Volume per atom, shear modulus and longitudinal speed of sound for crystals of space group P-3m1

For 11 crystals of space group P-3m1 I ran r2SCAN calculations in the unnamed plane-wave code. The table shows the resulting volume per atom, shear modulus and longitudinal speed of sound.

| crystal | volume per atom (Å³) | shear modulus (GPa) | longitudinal speed of sound (km/s) |
|---|---|---|---|
| BaSrLi2Bi2 | 31.497 | 24.4 | 3.30 |
| AgPdSn2 | 21.545 | 22.3 | 3.63 |
| CsScMo2O8 | 19.865 | 19.3 | 4.00 |
| PdPtSn2 | 20.226 | 39.5 | 4.05 |
| BaCd2P2 | 25.748 | 34.9 | 4.33 |
| AlAg | 16.544 | 29.5 | 4.52 |
| Y2S3 | 23.505 | 16.6 | 4.93 |
| Ru2W | 14.625 | 99.4 | 5.49 |
| Ta2NbC3 | 11.157 | 225.0 | 7.19 |
| Zr2HfCN2 | 12.282 | 172.5 | 7.28 |
| ZrTiC2 | 11.623 | 172.0 | 8.98 |

The longitudinal speed of sound and the volume per atom run against each other fairly well: a higher longitudinal speed of sound mostly means a smaller volume per atom, with some exceptions. I'd point to Y2S3 and CsScMo2O8 as one exception. The longitudinal speed of sound is 4.93 km/s for Y2S3 and 4.00 km/s for CsScMo2O8, while the volume per atom is 23.505 Å³ for Y2S3 and 19.865 Å³ for CsScMo2O8, so the volume per atom of Y2S3 is larger despite its higher longitudinal speed of sound. BaCd2P2 and AgPdSn2 break the trend as well. BaCd2P2 has the higher longitudinal speed of sound of the two (4.33 km/s vs. 3.63 km/s), but its volume per atom of 25.748 Å³ is larger than the 21.545 Å³ I get for AgPdSn2.